### Computed formation energies of crystals that contain tellurium

For 10 crystals that contain tellurium, formation energies were calculated with rVV10 in VASP. The table sums up what came out. The mean atomic mass column is worked out from the formula and is not an output of the calculations.

| crystal | formation energy (eV/atom) | mean atomic mass (u) |
|---|---|---|
| ZrTe2 (Pa-3) | -0.5719 | 115 |
| Ta2Sn2TeSeS6 (P3m1) | -0.6113 | 83 |
| Re3WTe3Se5 (P3m1) | 0.0222 | 127 |
| NbWTe4 (Cm) | -0.1601 | 131 |
| Sc4Te5Se (Cm) | -1.0851 | 90 |
| GeSnSb4Te4Se4 (Cm) | -0.1902 | 107 |
| SnTeSe (P1) | -0.1929 | 108 |
| TiMo3Te8 (P-6m2) | -0.2513 | 113 |
| Nb3WTe4Se4 (P3m1) | -0.4447 | 107 |
| GaGe2SbTe2Se3 (P3m1) | -0.2036 | 92 |

The highest formation energy in the table belongs to Re3WTe3Se5, at 0.0222 eV/atom, and the lowest to Sc4Te5Se, at -1.0851 eV/atom. Sorting by mean atomic mass mostly sorts by formation energy as well: crystals with a higher mean atomic mass generally show a higher formation energy. The trend breaks for ZrTe2 and GeSnSb4Te4Se4. With 115 u against 107 u, the mean atomic mass of ZrTe2 is higher, while its formation energy of -0.5719 eV/atom is lower than the -0.1902 eV/atom of GeSnSb4Te4Se4. Whether all of these crystals can be made is not something these calculations reveal, and some of them have only been described on paper.